Computed maximum shift of a host atom and defect formation energy for hydrogen interstitials

The table lists the maximum shift of a host atom and defect formation energy of 13 hydrogen interstitials, calculated with MACE-MPA-0 in MACE 0.3.16.

```
crystal      crystal structure                            defect  max. shift of a host atom (Å)  defect formation energy (eV)
Pd                         fcc  H interstitial, cell of 28 atoms                          0.021                          -0.3
Ti                         hcp  H interstitial, cell of 37 atoms                          0.021                          -0.6
CoMoSi            half-Heusler  H interstitial, cell of 25 atoms                          0.130                           0.9
CoSi2                 fluorite  H interstitial, cell of 25 atoms                          0.130                           1.0
K2TaNbO6                P4/mmm  H interstitial, cell of 31 atoms                          0.200                           2.6
TiSi4C5                   P3m1  H interstitial, cell of 41 atoms                          0.210                           0.4
Si7Ge                      R3m  H interstitial, cell of 33 atoms                          0.224                           1.0
ScInTe2                    R3m  H interstitial, cell of 29 atoms                          0.282                           0.4
MgZnSn2O6                   R3  H interstitial, cell of 41 atoms                          0.373                           0.1
In2CdO4                 spinel  H interstitial, cell of 29 atoms                          0.374                           0.3
AgO                   P4_2/mmc  H interstitial, cell of 33 atoms                          0.399                          -0.5
TaNbO5                      Cm  H interstitial, cell of 29 atoms                          0.406                          -0.4
Al3Ga3SbAs5                 Cm  H interstitial, cell of 25 atoms                          0.541                           1.1
```

The maximum shift of a host atom does not follow the defect formation energy in any clear way here. The highest defect formation energy belongs to the H interstitial in K2TaNbO6 (2.6 eV). The lowest belongs to the H interstitial in Ti (-0.6 eV). Only neutral defects are considered, and their energies assume exchange of atoms with the pure elements.